The following table gives calculated values for the Poisson's ratio and minimum optical phonon frequency of 12 crystals of space group Pm. The calculations were carried out in UPET 0.3.1 with PET-OMat-S.

```
crystal      Poisson's ratio  min. optical phonon at Γ (cm⁻¹)
ZrTi3Si4              0.2402                            159.4
Ta3CrCN3              0.2405                            163.7
ZrHfTi2Si4            0.2406                            134.0
Ti4Al4NiCu3           0.2518                             96.6
Hf3Ti2CrN6            0.2620                             98.3
Ru4Si3Ge              0.2975                            118.6
AlGaTl4Sb6            0.3024                             13.6
Pd2PtIrSi4            0.3100                             63.7
Al2CoNi               0.3261                             81.2
Ni8Si5Ge3             0.3318                             88.9
Ni3PdSiGe3            0.3341                             98.3
CoAgPdSn              0.3920                             70.5
```

Among these crystals, the Poisson's ratio is highest for CoAgPdSn and lowest for ZrTi3Si4, with values of 0.3920 and 0.2402 respectively. In most cases, a crystal whose Poisson's ratio is higher has a minimum optical phonon frequency that is lower. Not every crystal fits this picture. For Ni3PdSiGe3 the Poisson's ratio is 0.3341, which is higher than the 0.3024 of AlGaTl4Sb6, but for AlGaTl4Sb6 the minimum optical phonon frequency is 13.6 cm⁻¹, and that of Ni3PdSiGe3, 98.3 cm⁻¹, is higher. Whether all of these crystals can be made is a question that calculations of this kind do not answer. Some of them exist only on paper.